**Mean nearest-neighbour distance and density of crystals that contain antimony**

For 12 crystals that contain antimony I computed the mean nearest-neighbour distance and density with revPBE+D3(BJ). The calculations were carried out in CP2K 2026.2, and the table summarizes the results. The mean atomic mass is given for reference and comes from the chemical formula, not from any calculation.

| crystal | structure | mean nearest-neighbour distance (Å) | density (g/cm³) | mean atomic mass (u) |
|---|---|---|---|---|
| GaB3SbN3 | Pmm2 | 1.59 | 4.4 | 33.24 |
| Zn3Sb2O8 | P2_1/c | 1.96 | 5.4 | 43.67 |
| GaB6Sb2As5 | R3m | 2.10 | 5.7 | 53.77 |
| Al3Sb3As4N2 | P3m1 | 2.32 | 5.0 | 64.49 |
| AlBSb2 | P-4m2 | 2.40 | 5.1 | 70.33 |
| Ga4InSb3P2 | R3m | 2.49 | 5.2 | 82.09 |
| Ca4SbPO | I4mm | 2.57 | 3.4 | 47.01 |
| In4SbAs2P | Cm | 2.62 | 5.5 | 95.23 |
| Na3SbS3 | R3c | 2.63 | 3.1 | 40.99 |
| GaIn6Sb2As5 | R3m | 2.64 | 5.6 | 98.34 |
| BaSbBr | Fmmm | 3.11 | 5.1 | 113.00 |
| Ba2SbI | P4/mmm | 3.47 | 5.0 | 130.83 |

The calculated mean nearest-neighbour distance is smallest for GaB3SbN3, with 1.59 Å, and largest for Ba2SbI, with 3.47 Å. As a rule, though not without exception, a crystal with a higher mean atomic mass also has a larger mean nearest-neighbour distance here. This does not hold for Al3Sb3As4N2 and Na3SbS3. Although Al3Sb3As4N2 has the higher mean atomic mass (64.49 u against 40.99 u), its mean nearest-neighbour distance (2.32 Å) is smaller than that of Na3SbS3 (2.63 Å). The comparison of AlBSb2 with Ca4SbPO runs against the tendency too: the mean atomic mass is higher for AlBSb2 (70.33 u) than for Ca4SbPO (47.01 u), but the mean nearest-neighbour distance of AlBSb2 (2.40 Å) is smaller than the 2.57 Å I calculate for Ca4SbPO.